The table below lists longitudinal speed of sound, Young's modulus and transverse speed of sound for 10 crystals that contain yttrium, calculated with SevenNet-0 in SevenNet 0.13.0.

| crystal | structure | longitudinal speed of sound (km/s) | Young's modulus (GPa) | transverse speed of sound (km/s) |
|---|---|---|---|---|
| NaYF4 | R-3m | 4.95 | 72 | 2.8 |
| La2YScO6 | P-3m1 | 5.08 | 53 | 1.9 |
| YNbO4 | P-1 | 5.36 | 91 | 2.5 |
| La3Y3TaNbO14 | P1 | 5.58 | 162 | 3.2 |
| YGaN2 | R-3m | 5.81 | 90 | 2.2 |
| YNbO4 | P2_1 | 6.43 | 163 | 3.4 |
| YAlIn2N4 | Cmmm | 6.59 | 208 | 3.4 |
| Y4Ti3NiO12 | P-1 | 6.72 | 156 | 3.3 |
| YCuO3 | cubic perovskite | 6.96 | 215 | 3.6 |
| YScN2 | P4/mmm | 7.97 | 255 | 4.4 |

YScN2 has the highest longitudinal speed of sound here, at 7.97 km/s, and NaYF4 the lowest, at 4.95 km/s. There is a tendency for longitudinal speed of sound and Young's modulus to go up together, with some exceptions.

The tendency does not hold for Y4Ti3NiO12 and YNbO4 (P2_1). Although Y4Ti3NiO12 has the higher longitudinal speed of sound, 6.72 km/s compared with 6.43 km/s, its Young's modulus of 156 GPa is lower than the 163 GPa of YNbO4 (P2_1). For the 3 entries that contain nitrogen, the mean longitudinal speed of sound is 6.79 km/s. The remaining entries give 5.87 km/s.